# Calculated minimum optical phonon frequency and formation energy for crystals that contain strontium

Listed here are 10 crystals that contain strontium together with their minimum optical phonon frequency and formation energy. The values come from r2SCAN calculations run in the unnamed code. The mean atomic mass in the table follows from the chemical formula alone.

\begin{tabular}{lrrr}
\hline
crystal & min. optical phonon at Γ (cm⁻¹) & formation energy (eV/atom) & mean atomic mass (u) \\
\hline
SrMgC4 (Cmmm) & -164.1 & 0.082 & 27 \\
SrCd2Sb2 (P-3m1) & 44.8 & -0.652 & 111 \\
K2SrCdSb2 (Pmc2\_1) & 49.2 & -0.787 & 87 \\
Sr3Si2As4 (C2/c) & 58.3 & -1.011 & 69 \\
SrZrAg2S4 (Cmm2) & 39.5 & -1.322 & 65 \\
BaSrBiCl (P4/mmm) & 21.6 & -1.757 & 117 \\
SrMoTeO6 (P312) & -204.2 & -2.008 & 45 \\
BaSrO4 (Cmmm) & -89.6 & -2.056 & 48 \\
Sr2ScNbO6 (Fm-3m) & -151.2 & -3.407 & 41 \\
BaSr2Ti3O9 (P-3m1) & -138.9 & -3.435 & 40 \\
\hline
\end{tabular}

The minimum optical phonon frequency ranges from -204.2 cm⁻¹ for SrMoTeO6 to 58.3 cm⁻¹ for Sr3Si2As4. Crystals with a higher minimum optical phonon frequency tend to have a higher mean atomic mass as well. The trend does not hold for Sr3Si2As4 and BaSrBiCl. Although Sr3Si2As4 has a higher minimum optical phonon frequency (58.3 cm⁻¹ versus 21.6 cm⁻¹), its mean atomic mass is lower, at 69 u compared with 117 u. BaSr2Ti3O9 and SrMoTeO6 likewise depart from the pattern. The minimum optical phonon frequency is higher for BaSr2Ti3O9 (-138.9 cm⁻¹) than for SrMoTeO6 (-204.2 cm⁻¹), whereas the mean atomic mass is lower for BaSr2Ti3O9 (40 u) than for SrMoTeO6 (45 u).

The phonon frequencies below follow the usual convention, in which an imaginary frequency is written as a negative number. Any such value means the structure is not stable in this form.